### Computed change in volume per atom and maximum atomic spin moment for a set of iron-doped crystals

We begin with a table of 8 iron-doped crystals and their change in volume per atom and maximum atomic spin moment. The values come from calculations with r2SCAN+rVV10, carried out in the unnamed code.

| crystal | crystal structure | defect | change in volume (%) | max. spin moment of an atom (μB) |
|---|---|---|---|---|
| Y2Si2O7 | C2/m | Fe-doped, cell of 33 atoms | 1.6 | 3.05 |
| CdGeP2 | I-42d | Fe-doped, cell of 32 atoms | -1.6 | 3.25 |
| GeSe | Pnma | Fe-doped, cell of 32 atoms | 0.1 | 3.37 |
| LiO | P6_3/mmc | Fe-doped, cell of 72 atoms | 0.7 | 3.38 |
| ZnTe | wurtzite | Fe-doped, cell of 36 atoms | 0.0 | 3.41 |
| CdTe | wurtzite | Fe-doped, cell of 36 atoms | -1.2 | 3.44 |
| MgTe | wurtzite | Fe-doped, cell of 48 atoms | -0.6 | 3.49 |
| GaN | wurtzite | Fe-doped, cell of 48 atoms | 0.2 | 3.61 |

In this table the change in volume per atom and the maximum atomic spin moment show no clear relation to each other. Of all the crystals listed, Fe-doped GaN has the largest maximum atomic spin moment, at 3.61 μB. The smallest maximum atomic spin moment belongs to Fe-doped Y2Si2O7, at 3.05 μB.